## Computed volume per atom, band gap and density for a set of crystals of space group R-3m

The table below lists the volume per atom, band gap and density of 6 crystals of space group R-3m, all calculated with PBEsol+D3(BJ) in VASP. It is well known that PBEsol+D3(BJ) usually underestimates band gaps compared with measurement.

```
crystal       volume per atom (Å³)  band gap (eV)  density (g/cm³)
Mg3ZnSi2O8                    9.32            3.8            4.105
Mg3ZnGe2O8                   10.08            2.3            4.842
Mg3ZnSn2O8                   11.16            1.2            5.354
As                           19.85            0.0            6.266
CdCl2                        23.46            3.4            4.324
Cs2Pb2Br3Cl3                 36.43            1.4            4.677
```

In this set, no crystal exceeds Mg3ZnSi2O8 in band gap (3.8 eV), and none falls below As (0.0 eV). The band gap and the density broadly run against each other: where the band gap is larger, the density is usually lower. A counterexample is provided by Mg3ZnGe2O8 and Cs2Pb2Br3Cl3. With a band gap of 2.3 eV, Mg3ZnGe2O8 lies above Cs2Pb2Br3Cl3 at 1.4 eV, but its density, at 4.842 g/cm³, is higher than the 4.677 g/cm³ found for Cs2Pb2Br3Cl3. A clear group trend appears in Mg3ZnSi2O8 3.8 eV, Mg3ZnGe2O8 2.3 eV, Mg3ZnSn2O8 1.2 eV, where the band gap decreases step by step as one element moves down its group.